# Phosphorus-doped crystals that contain tellurium: maximum gap near the Fermi level, change in volume per atom and distance to the site's neighbours

The table gives calculated values for 8 phosphorus-doped crystals that contain tellurium. It shows the maximum gap near the Fermi level, change in volume per atom and distance to the site's neighbours. We used HSE06 in the unnamed plane-wave code for all of them.

```
crystal     crystal structure                     defect  max. gap near the Fermi level (eV)  change in volume (%)  mean distance to neighbours (Å)
AlCdBiTe                  R3m  P-doped, cell of 28 atoms                                0.56                −2.245                           2.4663
Cu2GeTeS2                Imm2  P-doped, cell of 30 atoms                                0.86                −0.141                           2.2644
Ga4SnSb2Te              I-42m  P-doped, cell of 32 atoms                                0.71                −2.717                           2.4281
PbTe                rock salt  P-doped, cell of 32 atoms                                1.27                −0.034                           3.1319
AuSbTe                   C2/c  P-doped, cell of 36 atoms                                0.57                −1.962                           3.0550
Ga2TeSe2               I4_1md  P-doped, cell of 30 atoms                                2.13                −0.517                           2.3510
Ga2Te3                 I4_1md  P-doped, cell of 30 atoms                                0.72                −0.701                           2.3635
MgHg3Te4                I-42m  P-doped, cell of 32 atoms                                0.78                −2.211                           2.4897
```

The largest change in volume per atom belongs to P-doped PbTe, with −0.034 %. The smallest change in volume per atom belongs to P-doped Ga4SnSb2Te, with −2.717 %. There is a trend in the table. Crystals with a larger maximum gap near the Fermi level tend to have a larger change in volume per atom. An exception is P-doped Ga4SnSb2Te. Its maximum gap near the Fermi level is larger than that of P-doped AlCdBiTe, at 0.71 eV against 0.56 eV. Its change in volume per atom is smaller, though, at −2.717 % against −2.245 %. For maximum gap near the Fermi level, P-doped Ga4SnSb2Te and P-doped Ga2Te3 are almost equal (0.71 eV and 0.72 eV). For change in volume per atom, they are clearly apart (−2.717 % and −0.701 %).